Density and volume per atom calculated for crystals that contain nickel

For 9 crystals that contain nickel, the density and volume per atom were calculated with PET-OMat-S, using UPET. The results are given in the table below. The mean atomic mass column follows from the chemical formula and does not depend on the calculations.

```json
[
  {"crystal": "NiS (R3m)", "density (g/cm³)": 5.5, "volume per atom (Å³)": 13.768, "mean atomic mass (u)": 45},
  {"crystal": "FeNi3 (Fm-3m)", "density (g/cm³)": 8.7, "volume per atom (Å³)": 11.124, "mean atomic mass (u)": 58},
  {"crystal": "Ni2Pd (CdI2 type)", "density (g/cm³)": 9.9, "volume per atom (Å³)": 12.493, "mean atomic mass (u)": 75},
  {"crystal": "TiNiPt2Si4 (Pm)", "density (g/cm³)": 8.6, "volume per atom (Å³)": 14.704, "mean atomic mass (u)": 76},
  {"crystal": "CoNiPdRu (Pmmm)", "density (g/cm³)": 10.5, "volume per atom (Å³)": 12.833, "mean atomic mass (u)": 81},
  {"crystal": "Ti3NiPt2Ge3 (I-4m2)", "density (g/cm³)": 8.8, "volume per atom (Å³)": 17.029, "mean atomic mass (u)": 90},
  {"crystal": "InNiAgPd (P3m1)", "density (g/cm³)": 9.6, "volume per atom (Å³)": 16.714, "mean atomic mass (u)": 97},
  {"crystal": "CoNiW4 (R-3m)", "density (g/cm³)": 14.8, "volume per atom (Å³)": 15.917, "mean atomic mass (u)": 142},
  {"crystal": "ZnNiW6 (Pm-3)", "density (g/cm³)": 16.6, "volume per atom (Å³)": 15.323, "mean atomic mass (u)": 153}
]
```

Of the crystals in the table, Ti3NiPt2Ge3 has the largest volume per atom, at 17.029 Å³, and FeNi3 has the smallest, at 11.124 Å³. In most cases, a larger volume per atom goes together with a higher mean atomic mass. Compare Ti3NiPt2Ge3 and ZnNiW6: the volume per atom is larger for Ti3NiPt2Ge3 (17.029 Å³ as opposed to 15.323 Å³), yet the mean atomic mass of Ti3NiPt2Ge3 is lower, at 90 u against 153 u.